Crystals of space group I4/mmm that contain nitrogen, calculated density, lattice parameter a and density of states near the Fermi level

Unnamed-code calculations with HSE06 gave the density, lattice parameter a and density of states near the Fermi level of the 7 crystals of space group I4/mmm that contain nitrogen set out in the table.

```
crystal	density (g/cm³)	a (Å)	DOS within 0.2 eV of the Fermi level (states/eV per atom)
HfTi3N4	7.882	4.31	0.322
ZrNb2CN2	7.826	3.17	0.335
Nb2VCN2	7.475	3.03	0.350
Hf4CN2	13.192	4.53	0.355
Zr4CN2	6.858	4.58	0.386
Ti4CN2	5.078	4.21	0.427
LaN2	6.480	3.72	0.506
```

Sorting by density does not bring the lattice parameter a into any recognisable order here. Of the crystals listed, Zr4CN2 has the largest lattice parameter a, at 4.58 Å, whilst Nb2VCN2 has the smallest, at 3.03 Å.